The ionisation energy, band gap and electron affinity given here for 16 films that contain gallium are results of r2SCAN calculations run in GPAW 26.7.0. The crystal structures had been relaxed beforehand with a different method, PBE.

```
crystal,crystal structure,film,ionisation energy (eV),band gap (eV),electron affinity (eV)
GaP(110),zinc blende,5.8 Å,5.7,0.8,4.93
AlGa5As6(010),Cm,6.1 Å,5.4,0.6,4.77
GaInAsP(11-20),R3m,6.2 Å,5.4,0.7,4.64
Al3GaAs3P(010),Cm,10.0 Å,5.6,1.2,4.43
Al2GaAs3(100),Imm2,10.2 Å,5.5,1.1,4.35
Al3Ga2As3P2(100),Imm2,8.0 Å,5.6,1.5,4.10
GaAs(110),zinc blende,14.2 Å,5.2,1.1,4.07
AlGa2As2P(11-20),P3m1,8.0 Å,5.5,1.5,4.03
Ga3BiAs2(100),I-4m2,8.5 Å,4.5,0.5,4.02
AlGa2SbAs2(11-20),P3m1,8.3 Å,5.2,1.2,3.97
GaAlP2(11-20),P3m1,7.8 Å,6.0,2.1,3.87
Ga5SbAs4(010),Cm,8.3 Å,5.1,1.4,3.78
GaCuTe2(110),I-42d,4.3 Å,5.2,1.4,3.76
Ga3AlN4(010),Cm,8.0 Å,6.0,2.3,3.71
AlGa4P5(100),I-4,17.4 Å,4.9,1.4,3.48
GaAlN2(11-20),P3m1,9.5 Å,6.1,2.7,3.33
```

Among these crystals, the electron affinity is largest for GaP(110) (4.93 eV) and smallest for GaAlN2(11-20) (3.33 eV). A larger band gap mostly goes with a smaller electron affinity in this table. An exception appears when Al3GaAs3P(010) is compared with Ga3BiAs2(100). With a band gap of 1.2 eV against 0.5 eV, Al3GaAs3P(010) has the larger band gap, while its electron affinity (4.43 eV) is larger than that of Ga3BiAs2(100) (4.02 eV).